## A table of cadmium vacancies with their maximum shift of a host atom, defect formation energy and outward shift of the neighbours

The table below lists the maximum shift of a host atom, defect formation energy and outward shift of the neighbours of 11 cadmium vacancies, as calculated with PET-OMAD-S in UPET 0.3.1.

```
crystal     crystal structure                                               defect  max. shift of a host atom (Å)  defect formation energy (eV)  mean outward shift of neighbours (Å)
Cd2SeS                   P3m1  Cd vacancy (next to 3 S and 1 Se), cell of 35 atoms                           0.23                          3.52                                 −0.14
CdAg3                P6_3/mmc                         Cd vacancy, cell of 23 atoms                           0.05                          1.11                                 −0.04
ZnCdHgTe3                Imm2                         Cd vacancy, cell of 29 atoms                           0.38                          2.01                                 −0.33
RbCd4As3                 R-3m           Cd vacancy (3-fold site), cell of 31 atoms                           0.31                          1.87                                 −0.10
CdRh2Sn               Heusler                         Cd vacancy, cell of 31 atoms                           0.07                          0.89                                 −0.01
Ti2Cd                  I4/mmm                         Cd vacancy, cell of 26 atoms                           0.11                          1.28                                 −0.03
Zn4Cd4Te7S                 Cm           Cd vacancy (site 3 of 4), cell of 31 atoms                           0.37                          2.00                                 −0.26
CdZnS2                    R3m           Cd vacancy (site 2 of 2), cell of 31 atoms                           0.26                          3.57                                 −0.20
CdHg2Te3                 P3m1                         Cd vacancy, cell of 23 atoms                           0.38                          2.15                                 −0.28
Mg3Cd                P6_3/mmc                         Cd vacancy, cell of 23 atoms                           0.04                          1.13                                 −0.01
MgCdSeS                  Pmm2                         Cd vacancy, cell of 31 atoms                           0.87                          3.62                                 −0.38
```

The highest defect formation energy in the table belongs to the Cd vacancy in MgCdSeS (3.62 eV), the lowest to the Cd vacancy in CdRh2Sn (0.89 eV). A general tendency may be observed here: the higher the defect formation energy, the smaller, as a rule, the outward shift of the neighbours. One exception is the Cd vacancy in CdZnS2. Its defect formation energy of 3.57 eV exceeds the 2.01 eV of the Cd vacancy in ZnCdHgTe3, while its outward shift of the neighbours, at −0.20 Å, is larger than that of the Cd vacancy in ZnCdHgTe3, at −0.33 Å. Averaged over the 4 crystals that contain sulfur, the defect formation energy is 3.18 eV. For the remaining crystals the mean is 1.49 eV.

All defects considered here are neutral. Their energies are given for atoms exchanged with the pure elements.